**Computed density of states near the Fermi level and net spin moment per atom in crystals of space group Pmm2 that contain palladium**

For 6 crystals of space group Pmm2 that contain palladium, the density of states near the Fermi level and net spin moment per atom were calculated with PBEsol, using Quantum ESPRESSO 7.5. The values are collected below. Before these calculations, the structures had been relaxed with PBE.

\begin{tabular}{lrr}
\hline
crystal & DOS within 0.2 eV of the Fermi level (states/eV per atom) & net moment per atom (μB) \\
\hline
MnCoNi3Pd3 & 1.127 & 1.1 \\
Co2NiPd & 1.042 & 1.2 \\
MnCoCu3Pd3 & 1.104 & 0.9 \\
MnFe3CoPd3 & 0.918 & 1.9 \\
Fe2Ni3Pd2Ru & 1.061 & 1.2 \\
MnCoPd3Pt3 & 1.247 & 1.0 \\
\hline
\end{tabular}

On the whole, the net spin moment per atom falls as the density of states near the Fermi level rises: where the density of states near the Fermi level is higher, the net spin moment per atom tends to be smaller. Compare MnCoNi3Pd3 and MnCoCu3Pd3: the density of states near the Fermi level is 1.127 states/eV per atom for MnCoNi3Pd3 and 1.104 states/eV per atom for MnCoCu3Pd3, while the net spin moment per atom is 1.1 μB and 0.9 μB. So here the higher density of states near the Fermi level goes with the larger net spin moment per atom. The highest density of states near the Fermi level in the set belongs to MnCoPd3Pt3 at 1.247 states/eV per atom, the lowest to MnFe3CoPd3 at 0.918 states/eV per atom.